## Band gap and mean nearest-neighbour distance of crystals that contain barium: calculated values

Listed below are 7 crystals that contain barium together with their band gap and mean nearest-neighbour distance. These quantities were computed with r2SCAN, and the calculations were run in the unnamed code.

| crystal | band gap (eV) | mean nearest-neighbour distance (Å) |
|---|---|---|
| Ba3LaPb2 (Immm) | 0.00 | 3.539 |
| RbKBa6 (P-6m2) | 0.00 | 4.530 |
| BaSe2 (C2/c) | 1.05 | 2.708 |
| Ba4Se3S5 (P1) | 1.52 | 2.551 |
| BaZrSeO2 (P4/mmm) | 2.15 | 2.430 |
| BaSrO2 (R-3m) | 3.03 | 2.649 |
| Ba2CaZr3O9 (P-3m1) | 3.77 | 2.254 |

- The band gap and the mean nearest-neighbour distance vary largely in opposite directions: a larger band gap usually coincides with a smaller mean nearest-neighbour distance.
- BaSrO2 and Ba4Se3S5 do not follow the tendency. The band gap is 3.03 eV for BaSrO2 and 1.52 eV for Ba4Se3S5, so larger for BaSrO2, while the mean nearest-neighbour distance of BaSrO2 (2.649 Å) is larger than that of Ba4Se3S5 (2.551 Å).
- The mean nearest-neighbour distance ranges from 2.254 Å for Ba2CaZr3O9 to 4.530 Å for RbKBa6.